The table below lists the calculated volume per atom, effective electron mass, band gap and effective hole mass of 7 crystals of space group Fm-3m. All values were obtained with PBEsol in GPAW 26.7.0.

| crystal | volume per atom (Å³) | electron mass (mₑ) | band gap (eV) | hole mass (mₑ) |
|---|---|---|---|---|
| BaSrTi2O6 | 12.26 | 0.55 | 1.8 | 1.1 |
| ScTaSn2O6 | 13.16 | 0.24 | 1.8 | 0.4 |
| ZrSn2PbO6 | 14.39 | 0.25 | 1.7 | 0.5 |
| Cs2SnPbCl6 | 34.28 | 0.20 | 1.1 | 0.1 |
| Cs2SnPbBr6 | 39.32 | 0.14 | 0.8 | 0.1 |
| Ag2SeBr6 | 26.90 | 0.24 | 0.7 | 0.9 |
| CsTlCl3 | 33.38 | 0.26 | 0.7 | 0.6 |

Crystals with a larger effective electron mass tend to have a smaller volume per atom. The trend does not hold for CsTlCl3 and ScTaSn2O6. Although the effective electron mass of CsTlCl3, 0.26 mₑ, is larger than that of ScTaSn2O6, 0.24 mₑ, its volume per atom is larger, at 33.38 Å³ against 13.16 Å³. Averaged over the 3 crystals that contain oxygen, the volume per atom is 13.27 Å³, compared with 33.47 Å³ for the remaining ones.